Data on formation energy, density of states near the Fermi level and volume per atom for crystals that contain carbon

Calculations with PBE in VASP 6.6.1 supplied the formation energy, density of states near the Fermi level and volume per atom shown here for 11 crystals that contain carbon. Only the formula is needed for the mean atomic mass, so it is not a result of the calculations. Usually, PBE overestimates volumes slightly, so densities come out slightly low. Calculations of this kind do not show whether all of these crystals can be made. Some exist only on paper.

```
crystal,structure,formation energy (eV/atom),DOS within 0.2 eV of the Fermi level (states/eV per atom),mean atomic mass (u),volume per atom (Å³)
GePb2C,P6_3mc,1.0084,0.41,125,25.95
GePb8C,Imm2,0.5998,0.43,174,35.83
ScHgC2,P4/nmm,0.2975,0.41,67,16.81
NbSi4SnC4,Imm2,0.2612,0.34,37,13.39
AlC6,P6/mmm,0.2197,0.25,14,14.49
Si7C3,R3m,0.2102,0.21,23,13.49
Li6SeC,P-6m2,-0.2575,0.10,17,13.35
Ta3Nb2C5,C2/m,-0.6406,0.34,79,11.25
Hf3WC4,R-3m,-0.7568,0.21,96,11.93
TiTaNbC3,Imm2,-0.7632,0.32,60,10.91
Ta2WCN2,P3m1,-0.7704,0.11,98,10.85
```

Values of density of states near the Fermi level range from 0.10 states/eV per atom for Li6SeC up to 0.43 states/eV per atom for GePb8C. In general, a higher density of states near the Fermi level goes with a higher formation energy in this table. Consider TiTaNbC3 and Li6SeC. Although the density of states near the Fermi level of TiTaNbC3 is higher (0.32 states/eV per atom against 0.10 states/eV per atom), its formation energy is lower: -0.7632 eV/atom against -0.2575 eV/atom.